For 10 crystals of space group P2 we calculated the volume per atom and band gap with PBEsol in VASP, and the table collects the results. The mean atomic mass is not a calculated result. It follows directly from the formula.

| crystal | mean atomic mass (u) | volume per atom (Å³) | band gap (eV) |
|---|---|---|---|
| Ta3Mo3C4N2 | 76 | 10.540 | 0.00 |
| HfTiTaNbN4 | 70 | 10.434 | 0.00 |
| ZrTaSi4 | 64 | 15.207 | 0.00 |
| Ca2Ag3AuSi2S8 | 57 | 20.667 | 1.10 |
| LiInW2O8 | 51 | 11.603 | 3.03 |
| ZrMoSi4 | 50 | 14.650 | 0.00 |
| ZrHfSiO6 | 44 | 20.682 | 4.72 |
| ZrTiV4Si12 | 38 | 13.325 | 0.00 |
| Ti2Al5Ni | 36 | 15.042 | 0.00 |
| TiGe3O8 | 33 | 9.485 | 2.64 |

If you scan the volume per atom column, the top value belongs to ZrHfSiO6 with 20.682 Å³ and the bottom value to TiGe3O8 with 9.485 Å³. The band gap and the volume per atom seem unrelated for these crystals, at least in any way the table makes clear.